The table below lists the volume per atom, c-axis lattice thermal conductivity at 300 K and density of 6 crystals of space group R3m, calculated with PET-OMAD-S in UPET.

```
crystal      volume per atom (Å³)  c-axis lattice thermal conductivity at 300 K (W/(m K))  density (g/cm³)
ScGaN2                     12.807                                                      41             4.63
AlIn4P5                    24.357                                                      21             4.37
AlBSbAs                    20.471                                                      16             4.75
YSc3InN5                   12.032                                                       7             5.64
Ga2O3                      10.286                                                       7             6.05
Mg2BeCd2Te5                31.373                                                       3             4.87
```

On the whole, the higher the c-axis lattice thermal conductivity at 300 K, the lower the density. Compare Ga2O3 and Mg2BeCd2Te5. The c-axis lattice thermal conductivity at 300 K of Ga2O3 (7 W/(m K)) is higher than that of Mg2BeCd2Te5 (3 W/(m K)), but the density of Ga2O3 (6.05 g/cm³) is higher than that of Mg2BeCd2Te5 (4.87 g/cm³). Mg2BeCd2Te5 and ScGaN2 mark the lower and upper limits of the c-axis lattice thermal conductivity at 300 K, with 3 W/(m K) and 41 W/(m K) respectively.